## Calculated minimum direct gap and volume per atom of crystals of space group C2/m

Listed below are 14 crystals of space group C2/m, each with its minimum direct gap and volume per atom as calculated with LDA in SIESTA.

```
crystal     minimum direct gap (eV)  volume per atom (Å³)
Sc5InN6                         0.3                  11.2
TeSe2                           0.5                  31.2
AlGa2Au3O6                      0.6                  11.4
AlIn3N4                         1.3                  11.5
W2Se3S                          1.3                  19.1
AlInCu2O4                       1.3                  11.4
YScAl2N4                        1.6                  10.4
YAl2InN4                        2.0                  10.7
Sn2OF5                          2.2                  13.6
Mg2CdO3                         2.5                  10.4
Sc2Sn2O7                        2.8                  14.1
Sc2Ge2O7                        4.3                  12.2
ZrO2                            4.6                  14.4
Sc2Si2O7                        4.6                  11.1
```

In the series Sc2Si2O7 4.6 eV, Sc2Ge2O7 4.3 eV, Sc2Sn2O7 2.8 eV, the minimum direct gap decreases steadily from one member to the next. In this table the volume per atom and the minimum direct gap show no clear relation. Averaged over the 8 crystals that contain oxygen, the minimum direct gap comes to 2.9 eV, while the others average 1.2 eV. Although Sc5InN6 and Sc2Si2O7 are almost alike in volume per atom, at 11.2 Å³ and 11.1 Å³, their minimum direct gaps of 0.3 eV and 4.6 eV are clearly apart. It should be kept in mind that calculations like these say nothing about whether each crystal can be made, and some are known only on paper.